For 8 crystals that contain scandium, the net spin moments per atom were calculated with LAK using VASP, and the results are gathered in the following table. The geometries were not relaxed anew here, but taken from an earlier relaxation with r2SCAN. It should be kept in mind that the mean atomic mass is determined by the formula and is not an outcome of the calculations. Calculations like these leave open whether all of the crystals can be produced, and a number of them have so far existed only on paper.

```
crystal,net moment per atom (μB),mean atomic mass (u)
Sc2Zn4FeGe2 (I4/mmm),0.238,61.39
La3Sc2TiO9 (Cmmm),0.060,46.57
Sc2MnFeO6 (R-3),0.697,29.67
CaSc2FeO6 (R-3),0.200,28.18
ScFeBi2O6 (R-3),0.499,61.48
ScMnFeBiO6 (R3),0.727,46.07
Sc2Al3InCu3O12 (Cm),0.143,31.82
SrSc2FeO6 (R-3),0.200,32.94
```

In this table, the net spin moment per atom and the mean atomic mass do not appear to be related in any clear way.